For 14 crystals of space group Fm-3m, the table gives the formation energy, band gap and volume per atom calculated with PBEsol in Quantum ESPRESSO. The column for mean atomic mass is derived from the formula alone.

| crystal | formation energy (eV/atom) | mean atomic mass (u) | band gap (eV) | volume per atom (Å³) |
|---|---|---|---|---|
| Sr2ZrHfO6 | −3.378 | 54 | 3.5 | 13.880 |
| BaTi2PbO6 | −2.806 | 54 | 1.9 | 12.324 |
| Na2ScAgF6 | −2.717 | 31 | 1.9 | 16.178 |
| Ca2TiReO6 | −2.641 | 41 | 0.0 | 11.532 |
| K2HgBiF6 | −2.163 | 60 | 0.0 | 21.034 |
| Cs2ZrI6 | −1.480 | 124 | 1.7 | 42.512 |
| Cs3SbBr6 | −1.450 | 100 | 2.8 | 44.991 |
| CsRbSb2O6 | −1.389 | 56 | 0.0 | 13.723 |
| CsRbCd2Br6 | −1.356 | 92 | 0.7 | 32.765 |
| Cs2PdCl6 | −1.293 | 65 | 1.4 | 29.154 |
| Cs2TeBr6 | −1.264 | 97 | 1.9 | 35.696 |
| MgSc6CdC2 | −0.417 | 43 | 0.0 | 18.718 |
| NbV3 | 0.052 | 61 | 0.0 | 14.112 |
| Cr3W | 0.063 | 85 | 0.0 | 12.357 |

With 44.991 Å³, Cs3SbBr6 has the largest volume per atom listed, while Ca2TiReO6 has the smallest at 11.532 Å³. As a rule, a larger volume per atom goes with a higher mean atomic mass in this table, though not in every case.

Against the tendency, MgSc6CdC2 has a larger volume per atom than Cr3W (18.718 Å³ against 12.357 Å³) and still a mean atomic mass that is lower, 43 u against 85 u. A further exception is Na2ScAgF6: its volume per atom of 16.178 Å³ is larger than the 12.324 Å³ of BaTi2PbO6, yet its mean atomic mass, 31 u, is lower than that of BaTi2PbO6 (54 u). The 3 crystals that contain bromine have a mean volume per atom of 37.817 Å³, the others one of 18.684 Å³.